## Results for crystals of three elements: transverse speed of sound, longitudinal speed of sound and maximum zone-centre phonon frequency without LO shift

The table lists the transverse speed of sound, longitudinal speed of sound and maximum zone-centre phonon frequency without LO shift of 10 crystals of three elements, calculated with PW91 in SIESTA 5.4.2.

```
crystal           transverse speed of sound (km/s)  longitudinal speed of sound (km/s)  max. phonon at Γ, no LO shift (cm⁻¹)
GaBP2 (R3m)                                   4.51                               7.399                                   745
Al4As3P (Cm)                                  3.59                               6.249                                   407
GaH2F (P4/mmm)                                3.52                               6.042                                  1653
Li2InNi (F-43m)                               2.27                               4.326                                   418
TaInO2 (P-6m2)                                2.40                               4.322                                   572
TaNbBi2 (Imm2)                                1.88                               3.751                                   203
CuAg5Sn2 (Pmm2)                               1.62                               3.552                                   165
AlInBi2 (Amm2)                                1.64                               2.988                                   164
HgCdTe2 (P3m1)                                1.43                               2.933                                   145
Na3LiBr4 (P-43m)                              0.78                               2.572                                   273
```

The maximum zone-centre phonon frequency without LO shift mostly follows the longitudinal speed of sound. A crystal whose longitudinal speed of sound is higher usually also has a higher maximum zone-centre phonon frequency without LO shift. Al4As3P and TaInO2 break the pattern. Al4As3P has the higher longitudinal speed of sound, 6.249 km/s to 4.322 km/s, but its maximum zone-centre phonon frequency without LO shift is lower, 407 cm⁻¹ to 572 cm⁻¹. CuAg5Sn2 and Na3LiBr4 also go against the trend: CuAg5Sn2 has the higher longitudinal speed of sound (3.552 km/s against 2.572 km/s), yet its maximum zone-centre phonon frequency without LO shift is lower than that of Na3LiBr4 (165 cm⁻¹ against 273 cm⁻¹).